## A table of minimum direct gap and effective electron mass for crystals that contain oxygen

Here we look at 6 crystals that contain oxygen. Their minimum direct gap and effective electron mass, as listed below, are results of calculations with HSE06+D3, performed in VASP 6.6.1. We should point out that the mean atomic mass is simply obtained from the formula and was not calculated.

| crystal | structure | minimum direct gap (eV) | electron mass (mₑ) | mean atomic mass (u) |
|---|---|---|---|---|
| SO2 | Aea2 | 5.178 | 2.78 | 21.4 |
| RuO4 | C2/c | 3.927 | 2.35 | 33.0 |
| NiO2 | CdI2 type | 2.834 | 0.85 | 30.2 |
| AsOF | Cc | 5.641 | 0.84 | 36.6 |
| CO2 | Pbcn | 8.344 | 0.71 | 14.7 |
| CO2 | Pa-3 | 8.572 | 0.71 | 14.7 |

Among these crystals, the minimum direct gap is largest for CO2 (Pa-3) and smallest for NiO2, with values of 8.572 eV and 2.834 eV respectively. There is a general tendency for the effective electron mass to be smaller where the minimum direct gap is larger. The tendency does not hold for every pair. Compare SO2 and NiO2: SO2 has the larger minimum direct gap (5.178 eV against 2.834 eV), while its effective electron mass is larger (2.78 mₑ against 0.85 mₑ).